### Films with (11-20) faces that contain oxygen: calculated band gap and ionisation energy

The table below collects the band gap and ionisation energy of 10 films with (11-20) faces that contain oxygen, all of which were calculated at the PBE level with CP2K. The geometries entering these calculations stem from an earlier relaxation with PBEsol.

| crystal | crystal structure | film | band gap (eV) | ionisation energy (eV) |
|---|---|---|---|---|
| YAlO3(11-20) | R-3c | 10.5 Å | 4.149 | 6.678 |
| Al2O3(11-20) | R-3 | 7.2 Å | 3.588 | 7.200 |
| LiGaO2(11-20) | R-3m | 5.8 Å | 2.574 | 6.049 |
| SrAs2O6(11-20) | P-31m | 9.8 Å | 2.547 | 7.392 |
| La3YO6(11-20) | P3m1 | 5.8 Å | 2.503 | 3.655 |
| CuScO2(11-20) | P6_3/mmc | 6.4 Å | 2.195 | 4.328 |
| CdAs2O6(11-20) | P-31m | 7.3 Å | 1.551 | 7.610 |
| NbCuO3(11-20) | R-3c | 7.7 Å | 0.944 | 5.624 |
| SrCaO2(11-20) | P-6m2 | 3.4 Å | 0.853 | 1.720 |
| WO3(11-20) | P6/mmm | 12.3 Å | 0.656 | 6.967 |

The band gap spans the range from 0.656 eV for WO3(11-20) to 4.149 eV for YAlO3(11-20). No consistent connection between the ionisation energy and the band gap emerges from these data.